Calculated band gap and effective electron mass for crystals that contain calcium

I ran PBE calculations in FLEUR for 7 crystals that contain calcium, and the table gives the resulting band gap and effective electron mass. The structures were not relaxed in these runs, as that had already been done with PBEsol. The mean atomic mass was not a result of the calculations but followed from the formula.

| crystal | structure | mean atomic mass (u) | band gap (eV) | electron mass (mₑ) |
|---|---|---|---|---|
| CaIF | P4/nmm | 62.0 | 4.12 | 0.7 |
| CaF2 | fluorite | 26.0 | 7.41 | 0.6 |
| Ca4SO3 | Pm-3m | 30.0 | 2.85 | 0.5 |
| CaSe | rock salt | 59.5 | 1.97 | 0.4 |
| Ca2NF | P-3m1 | 28.3 | 1.77 | 0.4 |
| CaZn2P2 | P-3m1 | 46.6 | 0.81 | 0.3 |
| CaPbTe2 | R-3m | 125.6 | 1.48 | 0.2 |

There was a general tendency for a larger band gap to go with a larger effective electron mass. One exception was CaF2: its band gap was larger than that of CaIF (7.41 eV against 4.12 eV), yet its effective electron mass was smaller (0.6 mₑ against 0.7 mₑ). In terms of band gap, CaF2 was at the top with 7.41 eV and CaZn2P2 at the bottom with 0.81 eV.